# Crystals that contain gallium: formation energy and density of states near the Fermi level

For 11 crystals that contain gallium, the formation energy and density of states near the Fermi level were calculated at the rev-vdW-DF2 level in VASP 6.6.1. The results are tabulated below.

| crystal | structure | formation energy (eV/atom) | DOS within 0.2 eV of the Fermi level (states/eV per atom) |
|---|---|---|---|
| KGaO2 | P4/mmm | −1.49 | 0.155 |
| GaCuO2 | Cmc2_1 | −1.18 | 0.388 |
| Sc2GaC | P6_3/mmc | −0.60 | 0.696 |
| GaInSe2 | I4cm | −0.51 | 0.129 |
| ScGaGe2Te5 | R3m | −0.42 | 0.410 |
| GaInAsCl | P3m1 | −0.25 | 0.261 |
| AlGaSbP | R3m | −0.22 | 0.041 |
| Ga3Sb2As2N3 | R3m | −0.15 | 0.199 |
| GaGeTe3 | P-31m | −0.10 | 0.233 |
| GaSb | P4/nmm | 0.13 | 0.494 |
| Ga2PN | P-3m1 | 0.25 | 0.336 |

The density of states near the Fermi level did not follow the formation energy in any evident way. Sc2GaC came out with the highest density of states near the Fermi level, 0.696 states/eV per atom. At the other end, AlGaSbP gave 0.041 states/eV per atom.